### Oxygen interstitials: maximum shift of a host atom and gap between filled and empty levels

This table holds calculated maximum shift of a host atom and gap between filled and empty levels for 11 oxygen interstitials. The method was PBE, and the program VASP.

```
crystal,crystal structure,defect,max. shift of a host atom (Å),gap between filled and empty levels (eV)
PbSe,rock salt,"O interstitial, cell of 33 atoms",0.611,0.39
ZnGeN2,R-3m,"O interstitial, cell of 29 atoms",0.380,1.67
Sc2GaN3,P-3m1,"O interstitial, cell of 25 atoms",0.593,1.18
TiGeO4,P-42_1m,"O interstitial, cell of 25 atoms",0.492,1.96
MgCdSn2O6,R3,"O interstitial, cell of 41 atoms",0.784,1.33
AlN,rock salt,"O interstitial, cell of 33 atoms",0.633,4.35
Al3Ga2Sb5,R3m,"O interstitial, cell of 31 atoms",0.679,0.00
Al2Ga3InN6,P3m1,"O interstitial, cell of 37 atoms",0.636,1.16
NaH,I4/mmm,"O interstitial, +1% biaxial strain in the (001) plane, cell of 33 atoms",0.991,3.70
In2O3,Ia-3,"O interstitial, cell of 41 atoms",0.526,0.56
MgZnO2,R3m,"O interstitial, cell of 29 atoms",0.739,1.79
```

Of all entries, the O interstitial in NaH has the largest maximum shift of a host atom (0.991 Å) and the O interstitial in ZnGeN2 the smallest (0.380 Å). The gap between filled and empty levels does not follow the maximum shift of a host atom in any evident way here. With a maximum shift of a host atom of 0.633 Å, the O interstitial in AlN is close to the O interstitial in Al2Ga3InN6 (0.636 Å). The gap between filled and empty levels of the two is nonetheless quite different, 4.35 eV for the O interstitial in AlN and 1.16 eV for the O interstitial in Al2Ga3InN6.